Calculated elastic constant C44, transverse speed of sound and bulk modulus for crystals that contain cobalt

For 10 crystals that contain cobalt the calculated elastic constant C44, transverse speed of sound and bulk modulus are given below. The calculations used PBEsol and were run in the unnamed plane-wave code.

\begin{tabular}{lrrrr}
\hline
crystal & structure & C44 (GPa) & transverse speed of sound (km/s) & bulk modulus (GPa) \\
\hline
Al4Co2CuRu & I4/mmm & 131.1 & 3.93 & 183.67 \\
Co2Mo & cubic Laves & 148.4 & 3.69 & 271.16 \\
Al3CoAg & P3m1 & 73.2 & 3.67 & 125.48 \\
MnCoF6 & R-3 & 50.9 & 2.98 & 29.61 \\
TaAlCoCu & P4mm & 132.2 & 2.87 & 188.40 \\
CoCu2Ag & P-6m2 & 46.0 & 2.36 & 160.14 \\
CoAg3 & Cu3Au type & 62.1 & 1.92 & 130.49 \\
ThCo2 & cubic Laves & 53.1 & 1.82 & 163.51 \\
CaCoNiSn2 & I-4m2 & 15.7 & 1.78 & 79.83 \\
CoPb2 & I4/mcm & 24.6 & 1.68 & 89.24 \\
\hline
\end{tabular}

Of all entries, Co2Mo shows the highest bulk modulus (271.16 GPa) and MnCoF6 the lowest (29.61 GPa). Broadly, a higher bulk modulus comes with a higher elastic constant C44 in this table, although the pattern is not strict. Compare CoCu2Ag and Al3CoAg: bulk modulus 160.14 GPa and 125.48 GPa, elastic constant C44 46.0 GPa and 73.2 GPa. Here the crystal with the higher bulk modulus has the lower elastic constant C44, against the trend. A further exception is CoPb2 compared with MnCoF6. Although CoPb2 has a higher bulk modulus (89.24 GPa versus 29.61 GPa), its elastic constant C44 of 24.6 GPa is lower than the 50.9 GPa found for MnCoF6.